## Maximum gap near the Fermi level and substitution energy of aluminium-doped crystals that contain nitrogen

For 13 aluminium-doped crystals that contain nitrogen I have computed the maximum gap near the Fermi level and substitution energy with PBEsol, using Quantum ESPRESSO. The results are collected in the table below.

```
crystal   crystal structure                      defect  max. gap near the Fermi level (eV)  substitution energy (eV)
SiGe5N8                 I-4  Al-doped, cell of 28 atoms                               2.221                    −1.251
Ga2In3N5                 Cm  Al-doped, cell of 30 atoms                               0.384                    −2.822
Si3Ge3N8                 C2  Al-doped, cell of 28 atoms                               2.996                    −1.195
Sc5InN6                P2/m  Al-doped, cell of 24 atoms                               0.687                     2.190
Si2GeN4              P2_1/m  Al-doped, cell of 28 atoms                               3.618                    −0.995
Si3N4                P6_3/m  Al-doped, cell of 28 atoms                               4.142                     1.574
Sc4GaN5                R-3m  Al-doped, cell of 40 atoms                               0.232                    −2.091
Ga2InN3              P6_3mc  Al-doped, cell of 36 atoms                               0.648                    −1.646
Sc2GaN3               P-3m1  Al-doped, cell of 24 atoms                               0.621                    −2.120
Sc2InN3                Immm  Al-doped, cell of 30 atoms                               1.211                     2.154
Sc3InN4                C2/m  Al-doped, cell of 32 atoms                               0.559                    −2.471
GaN                wurtzite  Al-doped, cell of 36 atoms                               2.020                    −1.736
ScGaInN3               P3m1  Al-doped, cell of 24 atoms                               1.625                    −1.966
```

- I find that maximum gap near the Fermi level and substitution energy tend to rise together: where the maximum gap near the Fermi level is larger, the substitution energy is usually higher as well.
- Consider Al-doped SiGe5N8 and Al-doped Sc5InN6. The maximum gap near the Fermi level is 2.221 eV for Al-doped SiGe5N8 and 0.687 eV for Al-doped Sc5InN6, so Al-doped SiGe5N8 has the larger maximum gap near the Fermi level. Its substitution energy, however, is lower: −1.251 eV, as against 2.190 eV.
- Al-doped Si3Ge3N8 and Al-doped Sc2InN3 also run against the tendency: the maximum gap near the Fermi level is 2.996 eV for Al-doped Si3Ge3N8 and 1.211 eV for Al-doped Sc2InN3, yet the substitution energy is −1.195 eV for Al-doped Si3Ge3N8 and 2.154 eV for Al-doped Sc2InN3, so the substitution energy of Al-doped Si3Ge3N8 is lower.
- Averaged over the 4 crystals that contain silicon, the maximum gap near the Fermi level is 3.244 eV. For the remaining crystals the mean is 0.887 eV.

I treat all defects as neutral, and I give their energies for atoms exchanged with the pure elements.